Using Quantum ESPRESSO 7.5 with WC, the electron affinity and ionisation energy were calculated for 7 sheets that contain germanium, and the table below gives the values. Before these calculations, all structures were relaxed with PBEsol.

```
crystal   electron affinity (eV)  ionisation energy (eV)
CdGeCl6                     5.00                     7.7
CdGeBr6                     5.35                     6.9
CdGeI6                      5.65                     6.0
Sc2GeTe4                    4.54                     5.3
GeBi2Te4                    4.23                     5.2
GeTe                        4.54                     4.6
GeSn2S3                     3.24                     4.6
```

In most cases, a crystal with a higher ionisation energy also has a larger electron affinity. CdGeCl6 and CdGeI6 run against this tendency: the ionisation energy of CdGeCl6 is higher (7.7 eV against 6.0 eV), yet its electron affinity is smaller (5.00 eV against 5.65 eV).